# Exercise: comparing formation energy and density across crystals of space group P2/m

For this exercise, 6 crystals of space group P2/m were calculated with LDA in VASP, and the table gives their formation energy and density. The mean atomic mass is not a result of the calculations. It follows directly from the chemical formula.

```json
[
  {"crystal": "Ni2Cu3Au3", "mean atomic mass (u)": 112.4, "formation energy (eV/atom)": 0.02, "density (g/cm³)": 14.42},
  {"crystal": "WMo7", "mean atomic mass (u)": 106.9, "formation energy (eV/atom)": 0.00, "density (g/cm³)": 11.69},
  {"crystal": "FeCo2Ni3", "mean atomic mass (u)": 58.3, "formation energy (eV/atom)": 0.00, "density (g/cm³)": 9.53},
  {"crystal": "ZrSnSe4", "mean atomic mass (u)": 87.6, "formation energy (eV/atom)": -0.79, "density (g/cm³)": 5.97},
  {"crystal": "HfV2MoS8", "mean atomic mass (u)": 52.7, "formation energy (eV/atom)": -1.02, "density (g/cm³)": 5.22},
  {"crystal": "ZrSnS4", "mean atomic mass (u)": 56.4, "formation energy (eV/atom)": -1.03, "density (g/cm³)": 4.35}
]
```

Crystals with a higher density mostly have a higher formation energy as well. Looking down the formation energy column, the largest value belongs to Ni2Cu3Au3 (0.02 eV/atom) and the smallest to ZrSnS4 (-1.03 eV/atom).